## Computed layer spacing, band gap and energy above the bulk of sheets that contain oxygen

r2SCAN+rVV10 calculations in the unnamed code supplied the layer spacing, band gap and energy above the bulk of the 14 sheets that contain oxygen in the following table.

| crystal | form | layer spacing (Å) | band gap (eV) | energy above the bulk (J/m²) |
|---|---|---|---|---|
| NbI2O | 2 layers | 7.4227 | 1.111 | 0.3 |
| LaBiI2O2 | 2 layers | 9.2189 | 1.405 | 0.3 |
| Tl2O | 4 layers | 6.3797 | 0.974 | 0.4 |
| ZnPbO2 | 2 layers | 4.3846 | 1.422 | 0.4 |
| MoO3 | 2 layers | 6.9311 | 2.251 | 0.4 |
| CuSn3O4 | 2 layers | 4.7464 | 0.000 | 0.4 |
| ZnWO4 | 2 layers | 6.2196 | 3.700 | 0.4 |
| V2O5 | 2 layers | 4.3490 | 2.269 | 0.5 |
| V2MoO8 | 2 layers | 4.3054 | 1.041 | 0.5 |
| CoMoTeO6 | 2 layers | 8.7646 | 1.575 | 0.6 |
| MgH2O2 | 4 layers | 4.6142 | 4.108 | 0.6 |
| HgSO4 | 2 layers | 4.7584 | 2.406 | 0.8 |
| Pt4SeS3O4 | 2 layers | 4.5341 | 0.000 | 1.0 |
| Cu2Bi2SeSO2 | 2 layers | 8.8693 | 0.000 | 2.5 |

Ordering the crystals by layer spacing does not bring the band gap into any recognisable order.